The density of states near the Fermi level, elastic constant C11 and minimum optical phonon frequency of crystals of space group I4/mmm

With PBEsol in SIESTA, the density of states near the Fermi level, elastic constant C11 and minimum optical phonon frequency were calculated for 6 crystals of space group I4/mmm. The results are listed in the table.

```
crystal   DOS within 0.2 eV of the Fermi level (states/eV per atom)  C11 (GPa)  min. optical phonon at Γ (cm⁻¹)
WSi2                                                            0.1        436                            262.4
TiAl3                                                           0.4        204                            205.0
CaAl2                                                           0.5         56                            177.3
V2Se5                                                           0.7         69                            −43.7
Ti4CdP4S                                                        0.8        128                            −73.2
Al3Mo                                                           0.8        167                            199.1
```

Of all entries, the minimum optical phonon frequency of WSi2 is highest (262.4 cm⁻¹). That of Ti4CdP4S is lowest (−73.2 cm⁻¹). When the crystals are compared, a higher elastic constant C11 is usually matched by a higher minimum optical phonon frequency.

Ti4CdP4S is an exception. Its elastic constant C11 is higher than that of CaAl2 (128 GPa against 56 GPa). Yet its minimum optical phonon frequency, −73.2 cm⁻¹, is lower than that of CaAl2, 177.3 cm⁻¹. If only the 3 crystals that contain aluminium are taken, the mean minimum optical phonon frequency is 193.8 cm⁻¹. For the others, the mean is 48.5 cm⁻¹. Some phonon frequencies in the table are listed as negative. These are imaginary frequencies, and they show that the structure is unstable in this form.